Calculations with LDA in CP2K gave the distance to the site's neighbours, change in volume per atom and density of states near the Fermi level shown here. The set covers 10 point defects in crystals that contain tin.

| crystal | crystal structure | defect | mean distance to neighbours (Å) | change in volume (%) | DOS within 0.4 eV of the Fermi level (states/eV per atom) |
|---|---|---|---|---|---|
| Ge5Sn3 | P-43m | 8.33% C | 2.062 | -4.92 | 0.075 |
| Si5Ge2SnC2 | R3m | 25% B | 2.065 | 1.15 | 0.212 |
| Si2GeSnC2 | P3m1 | B-doped, cell of 24 atoms | 2.107 | 1.30 | 0.089 |
| SiGe2Sn | R3m | 25% C | 2.213 | -13.22 | 0.093 |
| Si4Ge3Sn | P3m1 | 25% Al | 2.448 | 3.38 | 0.234 |
| Si3Ge2Sn | P3m1 | Sb-doped, cell of 24 atoms | 2.580 | -0.10 | 0.157 |
| TiSnSe4 | P2/m | Ga-doped, cell of 24 atoms | 2.586 | -1.87 | 0.374 |
| Sn | P6_3/mmc | 3.12% Sb | 2.851 | 0.81 | 0.131 |
| Sn2TeSeS2 | P3m1 | 25% Ga, +1% biaxial strain in the (0001) plane | 2.908 | 2.02 | 0.262 |
| Ti2HgSn | Pmmm | 12.5% Bi | 2.978 | 0.94 | 0.803 |

Top of the range in density of states near the Fermi level: Ti2HgSn with 12.5% Bi, 0.803 states/eV per atom. Bottom: Ge5Sn3 with 8.33% C, 0.075 states/eV per atom. In most cases, where the distance to the site's neighbours is larger, the density of states near the Fermi level is higher.

Compare Sn with 3.12% Sb and Si4Ge3Sn with 25% Al. Sn with 3.12% Sb has the larger distance to the site's neighbours, 2.851 Å against 2.448 Å. Its density of states near the Fermi level, 0.131 states/eV per atom, is still lower than the 0.234 states/eV per atom of Si4Ge3Sn with 25% Al. Among the 6 crystals that contain germanium, the mean density of states near the Fermi level is 0.143 states/eV per atom. Among the others it is 0.393 states/eV per atom.